### Calculated surface energy and mean nearest-neighbour distance of films with (110) faces

This page gathers surface energy and mean nearest-neighbour distance for 10 films with (110) faces. None of these numbers are measured. They come from PET-MAD-S 1.6 calculations run in UPET 0.3.1.

```
crystal       crystal structure    film  surface energy (J/m²)  mean nearest-neighbour distance (Å)
CuBS2(110)                I-42d   3.5 Å                    0.3                               1.9156
HfTiN2(110)              P4/mmm   8.8 Å                    1.3                               2.1183
Hf4TiN5(110)             I4/mmm   8.9 Å                    1.4                               2.1467
AgSe(110)           zinc blende  10.3 Å                    0.3                               2.5255
WMoSi4(110)                C2/m   5.9 Å                    2.4                               2.5288
Li7Sn2(110)                Cmmm  11.9 Å                    1.1                               2.6839
WMo(110)              CsCl type  13.5 Å                    3.2                               2.6847
GaBi(110)           zinc blende  11.2 Å                    0.4                               2.7423
AuPd(110)                P4/mmm   6.0 Å                    1.4                               2.7952
TaTe4(110)               P4/mcc   9.4 Å                    0.1                               2.8100
```

Sorting by surface energy does not bring any clear order into mean nearest-neighbour distance for this set. The surface energy ranges from 0.1 J/m² for TaTe4(110) up to 3.2 J/m² for WMo(110).